The table below gives the distance to the site's neighbours, change in volume per atom and density of states near the Fermi level of 7 point defects in crystals that contain phosphorus, calculated with r2SCAN in VASP.

\begin{tabular}{lrrrrr}
\hline
crystal & crystal structure & defect & mean distance to neighbours (Å) & change in volume (\%) & DOS within 0.4 eV of the Fermi level (states/eV per atom) \\
\hline
HfRuP & P-62m & B-doped, cell of 27 atoms & 2.527 & -1.05 & 0.420 \\
Ta2WMoP4 & Cm & 8.33\% As & 2.552 & 0.88 & 0.399 \\
In3AsP2 & I4/mmm & Si-doped, cell of 30 atoms & 2.556 & -0.29 & 0.387 \\
ThNi2P2 & P4/nmm & 25\% Ba & 3.192 & 2.68 & 0.384 \\
BaPtP & P2\_13 & Rb-doped, cell of 24 atoms & 3.684 & -0.02 & 0.366 \\
Ta2Nb2AsP3 & Pmm2 & 8.33\% Si & 2.577 & 0.38 & 0.233 \\
WMoAs2P2 & Cm & 8.33\% Te & 2.636 & 1.33 & 0.218 \\
\hline
\end{tabular}

The densities of states near the Fermi level and distances to the site's neighbours broadly run in opposite directions: crystals with a higher density of states near the Fermi level mostly show a smaller distance to the site's neighbours. Compare ThNi2P2 with 25% Ba with Ta2Nb2AsP3 with 8.33% Si: the density of states near the Fermi level is 0.384 states/eV per atom for ThNi2P2 with 25% Ba and 0.233 states/eV per atom for Ta2Nb2AsP3 with 8.33% Si, so higher for ThNi2P2 with 25% Ba, whereas the distance to the site's neighbours of ThNi2P2 with 25% Ba, 3.192 Å, is larger than that of Ta2Nb2AsP3 with 8.33% Si, 2.577 Å. Another exception is found for Rb-doped BaPtP and WMoAs2P2 with 8.33% Te. Of the two, Rb-doped BaPtP has the higher density of states near the Fermi level, at 0.366 states/eV per atom against 0.218 states/eV per atom, but its distance to the site's neighbours (3.684 Å) is larger than that of WMoAs2P2 with 8.33% Te (2.636 Å).